Calculated Debye temperature, electron mean free path at 300 K and electron–phonon coupling constant for a set of crystals of space group P-62m

We report the Debye temperature, electron mean free path at 300 K and electron–phonon coupling constant of 12 crystals of space group P-62m. All values were obtained from PBEsol calculations performed with the unnamed plane-wave code.

| crystal | elastic Debye temperature (K) | electron mean free path at 300 K (nm) | electron–phonon coupling λ |
|---|---|---|---|
| Pt5Mo | 268.7 | 2 | 0.549 |
| ScTi5 | 421.8 | 3 | 0.474 |
| TaMo2N3 | 634.0 | 4 | 0.695 |
| NbMoSi | 523.8 | 4 | 0.321 |
| ScPdSi | 450.3 | 5 | 0.417 |
| Zr3Al3Cu2Pt | 416.9 | 5 | 0.262 |
| Zr3Al3Cu2Pd | 435.1 | 5 | 0.288 |
| TaMoSi | 456.1 | 5 | 0.273 |
| Rh5Mo | 465.2 | 6 | 0.363 |
| ScNiGe | 457.9 | 6 | 0.285 |
| Cu2Si | 327.6 | 11 | 0.324 |
| Al2Ir | 399.1 | 20 | 0.189 |

The Debye temperature and the electron–phonon coupling constant do not appear to be correlated in any systematic way for these crystals. The Debye temperature of ScTi5 (421.8 K) is close to that of Zr3Al3Cu2Pt (416.9 K), whereas their electron–phonon coupling constant values, 0.474 and 0.262, are distinctly different.